Here are 13 point defects in crystals that contain silicon, and for each one we've got the substitution energy and change in volume per atom, computed with r2SCAN+rVV10 using the unnamed plane-wave code.

| crystal | crystal structure | defect | substitution energy (eV) | change in volume (%) |
|---|---|---|---|---|
| Ti2MoSi2 | P4/mbm | Cr-doped, cell of 30 atoms | 0.9 | -0.77 |
| Ni2Si3 | P6_3/mmc | Co-doped, cell of 30 atoms | 0.1 | -0.19 |
| TiCoSi | P-62m | Ni-doped, cell of 27 atoms | -0.2 | 0.20 |
| HfNi2Si2 | I4/mmm | As-doped, cell of 45 atoms | 0.6 | 0.43 |
| ZnCu2SiTe4 | I-42m | V-doped, cell of 32 atoms | -0.3 | 0.48 |
| LaFeSi | P4/nmm | Zn-doped, cell of 24 atoms | 0.1 | 0.61 |
| PtSi | Pnma | Ag-doped, cell of 32 atoms | 2.4 | 0.69 |
| Pd2Si | P-62m | Au-doped, cell of 27 atoms | 1.2 | 0.77 |
| CoSi | P2_13 | Cu-doped, cell of 32 atoms | 1.7 | 0.93 |
| Co3IrSi4 | R3 | Au-doped, cell of 32 atoms | 3.0 | 1.07 |
| Ni3PtSi4 | Pm | Ag-doped, cell of 32 atoms | 2.7 | 2.44 |
| NiSi | Pnma | Sn-doped, cell of 32 atoms | 1.3 | 2.52 |
| TiFe4Si3 | P4/mmm | Sn-doped, cell of 32 atoms | 3.0 | 2.72 |

Of all the crystals listed, Sn-doped TiFe4Si3 comes out with the largest change in volume per atom, 2.72 %, while Cr-doped Ti2MoSi2 has the smallest, -0.77 %. There's a general trend here: the higher the substitution energy, the larger the change in volume per atom, more or less. One exception is Cr-doped Ti2MoSi2 against V-doped ZnCu2SiTe4: Cr-doped Ti2MoSi2 has the higher substitution energy (0.9 eV versus -0.3 eV), but its change in volume per atom is smaller, -0.77 % versus 0.48 %. These are neutral defects, and any atom added or removed is exchanged with its pure element.